Results for crystals that contain molybdenum: volumes per atom

Calculated volumes per atom for 10 crystals that contain molybdenum are tabulated here. Method: LDA, program: SIESTA. The mean atomic mass follows directly from the formula and is not a calculated value.

```
crystal,volume per atom (Å³),mean atomic mass (u)
TiMoCN (R3m),9.68,42.5
Nb2V2MoC5 (R-3m),9.86,44.4
Ni4Mo (I4/m),10.84,66.1
Ta2Co9Mo (R3m),11.11,82.4
NiMo3 (Pm-3n),13.86,86.6
Sr2WMoO8 (I-4),13.89,48.6
AgPt2IrMo4 (Pmm2),14.72,134.3
WMo3 (P2/m),15.24,117.9
TaNbWMoAs8 (Cm),17.12,96.1
WMo3Te8 (Imm2),24.46,124.4
```

- Crystals with a higher mean atomic mass mostly have a larger volume per atom.
- Ta2Co9Mo and Sr2WMoO8 run against this: Ta2Co9Mo has the higher mean atomic mass (82.4 u against 48.6 u), yet its volume per atom is smaller, 11.11 Å³ against 13.89 Å³.
- The volume per atom ranges from 9.68 Å³ for TiMoCN to 24.46 Å³ for WMo3Te8.
- The mean volume per atom is 17.68 Å³ among the 4 crystals that contain tungsten and 11.68 Å³ among the rest.